**Mean nearest-neighbour distance and formation energy across crystals that contain hafnium, calculated values**

The table below lists the mean nearest-neighbour distance and formation energy of 10 crystals that contain hafnium, which I calculated with r2SCAN in VASP 6.6.1.

```
crystal      structure  mean nearest-neighbour distance (Å)  formation energy (eV/atom)
ZrHf2TiO8           P2                                2.006                     -3.7133
BaHfSnPbO6        P4mm                                2.203                     -2.6752
HfVIr2O8          C222                                1.946                     -1.8947
HfNb2N3         I4/mmm                                2.179                     -1.4844
Zr2HfSiN4         Pmm2                                2.111                     -1.3511
Hf3W2MoN6        P-62m                                2.179                     -0.9767
HfMoTe2Se2        P2/m                                2.659                     -0.6813
ZrHfRe4         P6_3mc                                2.736                     -0.4452
HfCo6Si3Ge3      P-6m2                                2.369                     -0.3540
HfW2Si6           C2/m                                2.617                     -0.2950
```

Of all entries, HfW2Si6 shows the highest formation energy (-0.2950 eV/atom), while ZrHf2TiO8 shows the lowest formation energy (-3.7133 eV/atom). In general, a higher formation energy goes with a larger mean nearest-neighbour distance in this set, with some exceptions. I find that Zr2HfSiN4 and BaHfSnPbO6 break the tendency. Zr2HfSiN4 has the higher formation energy (-1.3511 eV/atom to -2.6752 eV/atom), while its mean nearest-neighbour distance, 2.111 Å, is smaller than that of BaHfSnPbO6, 2.203 Å. HfCo6Si3Ge3 and HfMoTe2Se2 are a second exception: HfCo6Si3Ge3 has the higher formation energy (-0.3540 eV/atom against -0.6813 eV/atom), yet its mean nearest-neighbour distance of 2.369 Å is smaller than the 2.659 Å of HfMoTe2Se2. I split the table into the 3 crystals that contain oxygen and the remainder. The mean formation energy is -2.7611 eV/atom in the first group and -0.7982 eV/atom in the second.